Electron affinity and ionisation energy for films with (110) faces

For this exercise, 20 films with (110) faces were calculated with PBE in CP2K 2026.2, and the table gives their electron affinity and ionisation energy. Before these calculations, the structures were relaxed with a different method, PBEsol.

```
crystal,crystal structure,film,electron affinity (eV),ionisation energy (eV)
SiGeO4(110),I4_1md,8.6 Å,5.419,8.417
TaBO4(110),I4_1/amd,13.2 Å,4.743,8.123
Zn2SiO4(110),I-42d,5.0 Å,4.834,7.640
CsRbNiF6(110),F-43m,9.2 Å,5.950,7.531
LiF(110),rock salt,21.3 Å,0.974,7.322
SiS2(110),I-42d,7.8 Å,4.388,6.706
IrSnO4(110),I4_1md,9.3 Å,6.219,6.318
Cs2TiBr2Cl4(110),Imm2,18.0 Å,4.400,6.120
GaInP2(110),I-42d,4.0 Å,3.782,5.628
GaAlP2(110),I-42d,7.7 Å,4.273,5.591
GaP(110),zinc blende,7.7 Å,4.188,5.404
CoNiB2(110),Amm2,4.1 Å,5.266,5.311
Mg3ZnO4(110),P4/mmm,10.6 Å,2.406,4.834
TiNiSi(110),half-Heusler,9.8 Å,4.043,4.077
GaBi(110),zinc blende,9.0 Å,3.908,3.982
Sn4PbSe5(110),I4/mmm,6.0 Å,3.333,3.960
Sc3InN4(110),P4/mmm,11.3 Å,3.049,3.932
Sc2AlGaN4(110),P4/mmm,10.8 Å,3.325,3.760
ScAlN2(110),P4/mmm,6.4 Å,2.315,3.637
YScN2(110),P4/mmm,9.4 Å,3.012,3.072
```

- Looking down the electron affinity column, the largest value belongs to IrSnO4(110) (6.219 eV) and the smallest to LiF(110) (0.974 eV).
- On the whole, a higher ionisation energy goes with a larger electron affinity in this table.
- Check LiF(110) and TiNiSi(110) for yourself. LiF(110) has the higher ionisation energy (7.322 eV, against 4.077 eV for TiNiSi(110)), yet its electron affinity (0.974 eV) is smaller than that of TiNiSi(110) (4.043 eV).